Table of Fermi velocity and lattice parameter c for crystals of the WC type that contain phosphorus

LDA calculations in GPAW supply the Fermi velocity and lattice parameter c for the 6 crystals of the WC type that contain phosphorus of this table.

```
crystal	mean Fermi velocity (×10⁵ m/s)	c (Å)
TaP	3.69	3.2951
MoP	6.34	3.1528
WP	6.96	3.1709
GaP	10.71	3.1149
AlP	11.38	3.0283
BP	14.23	2.6224
```

BP has the highest Fermi velocity in the table (14.23 ×10⁵ m/s). The lowest belongs to TaP (3.69 ×10⁵ m/s). As a rule, the lattice parameter c is smaller where the Fermi velocity is higher, with some exceptions. Compared with MoP, WP has the higher Fermi velocity (6.96 ×10⁵ m/s against 6.34 ×10⁵ m/s) and still the larger lattice parameter c (3.1709 Å against 3.1528 Å). The series BP 14.23 ×10⁵ m/s, AlP 11.38 ×10⁵ m/s, GaP 10.71 ×10⁵ m/s changes a single element down its group, and the Fermi velocity decreases throughout.